Worked example: mean nearest-neighbour distance and minimum direct gap of films with (110) faces

For 10 films with (110) faces, the mean nearest-neighbour distance and minimum direct gap are given in the following table. The values were obtained from calculations with PBEsol in GPAW.

| crystal | crystal structure | film | mean nearest-neighbour distance (Å) | minimum direct gap (eV) |
|---|---|---|---|---|
| TiO2(110) | rutile | 13.0 Å | 1.8679 | 2.089 |
| BP(110) | zinc blende | 19.2 Å | 1.9418 | 1.382 |
| Si3GeC2(110) | C222_1 | 9.1 Å | 2.0065 | 0.690 |
| LaSO(110) | Cmce | 13.4 Å | 2.2288 | 1.758 |
| CuCl(110) | zinc blende | 11.2 Å | 2.2493 | 1.496 |
| LiGaSe2(110) | I-42d | 10.4 Å | 2.4099 | 2.303 |
| InAs(110) | zinc blende | 6.4 Å | 2.6267 | 0.858 |
| Hg2TeSe(110) | Pmc2_1 | 7.8 Å | 2.6437 | 0.639 |
| PbS(110) | rock salt | 12.5 Å | 2.7452 | 0.952 |
| CsBr(110) | CsCl type | 15.0 Å | 3.6429 | 3.968 |

The minimum direct gap ranges from 0.639 eV for Hg2TeSe(110) to 3.968 eV for CsBr(110). In this table, mean nearest-neighbour distance and minimum direct gap are not related in any clear way.